**Table of effective hole mass and mean nearest-neighbour distance for crystals of three elements**

The table below gives the effective hole mass and mean nearest-neighbour distance of 7 crystals of three elements, as calculated with PBE+rVV10L in VASP.

```
crystal  structure  hole mass (mₑ)  mean nearest-neighbour distance (Å)
Ge2CO6          C2             3.7                                 1.56
Si5PbN8      F-43m             1.0                                 1.87
ScAlO3         R3c             1.1                                 1.92
MgZnO2       P-4m2             0.8                                 1.98
WMoSe4       P-6m2             1.0                                 2.54
Ca2TeSe     P4/mmm             0.3                                 3.08
HgPbI4        R-3m             0.9                                 3.15
```

The values of effective hole mass lie between 0.3 mₑ, found for Ca2TeSe, and 3.7 mₑ, found for Ge2CO6. Taken as a whole, the table shows a smaller mean nearest-neighbour distance for crystals whose effective hole mass is larger. Compare ScAlO3 and Si5PbN8: the effective hole mass is larger for ScAlO3 (1.1 mₑ against 1.0 mₑ), whereas the mean nearest-neighbour distance of ScAlO3 is larger (1.92 Å against 1.87 Å). This does not follow the tendency. Averaged over the 3 crystals that contain oxygen, the effective hole mass amounts to 1.9 mₑ. For the others, the average is 0.8 mₑ.